### Calculated degree of spin polarisation near the Fermi level, mean nearest-neighbour distance and net spin moment per atom of crystals that contain chromium

In the table I have put together the degree of spin polarisation near the Fermi level, mean nearest-neighbour distance and net spin moment per atom of 13 crystals that contain chromium. I calculated every value myself in VASP 6.6.1 at the PBEsol level.

| crystal | structure | degree of spin polarisation (%) | mean nearest-neighbour distance (Å) | net moment per atom (μB) |
|---|---|---|---|---|
| HfCr | WC type | 21.7 | 2.775 | 1.04 |
| Cr3PtTe3Se | P3m1 | 42.1 | 2.697 | 1.21 |
| Zn2CrAu | P4/mmm | 14.5 | 2.662 | 0.84 |
| ZnCrFeHg | P4mm | 54.6 | 2.612 | 1.39 |
| Li2CrSe2 | P-4m2 | 100.0 | 2.524 | 0.80 |
| Cr2AlCuSe6 | R3 | 51.9 | 2.479 | 0.47 |
| CrSe | wurtzite | 100.0 | 2.475 | 2.00 |
| CrW2CO2 | Amm2 | 23.0 | 2.152 | 0.48 |
| TaCrC2 | P4/mmm | 46.5 | 2.147 | 0.50 |
| Nb2CrN3 | I4/mmm | 9.5 | 2.091 | 0.42 |
| Cr2MoN3 | P-3m1 | 51.8 | 2.060 | 0.81 |
| CaY2CrO6 | R-3 | 100.0 | 2.013 | 0.20 |
| Cr3TlB4 | Pmmm | 0.0 | 2.010 | 0.09 |

In general I found that a larger net spin moment per atom goes together with a larger mean nearest-neighbour distance, but not in every case. An example that breaks the pattern is CrSe compared with Zn2CrAu. Its net spin moment per atom (2.00 μB) is larger than that of Zn2CrAu (0.84 μB), and still its mean nearest-neighbour distance (2.475 Å) is smaller than the 2.662 Å of Zn2CrAu. Of all the crystals in the table, HfCr has the largest mean nearest-neighbour distance (2.775 Å) and Cr3TlB4 the smallest (2.010 Å).